# A comparison of band gaps across crystals that contain selenium

Calculations with LDA in Quantum ESPRESSO provide the band gaps of the 13 crystals that contain selenium shown in the table below. The crystal structures had been relaxed beforehand with PBEsol. Of the quantities listed, only the mean atomic mass is independent of the calculations, since it is fixed by the formula.

```
crystal     structure  mean atomic mass (u)  band gap (eV)
SnSe2          rutile                    92           0.00
SrTaSe2         P-6m2                   107           0.00
HfSiSe         P4/nmm                    95           0.00
TeSe7           Pm-3m                    85           0.00
Al4GaHgSe8      F-43m                    72           0.00
Sn4TeSeS2          Pm                    93           0.29
ScTlSe2          R-3m                   102           0.30
CdSe         wurtzite                    96           0.35
Pb3Te2Se        P-3m1                   159           0.46
Cd3PbSe4          R3m                   108           0.78
Zn4Se3S         P-43m                    66           1.25
MgScSe2I        I-4m2                    71           1.61
NaYSe2           R-3m                    67           1.68
```

No clear relation between the band gap and the mean atomic mass is evident in this table.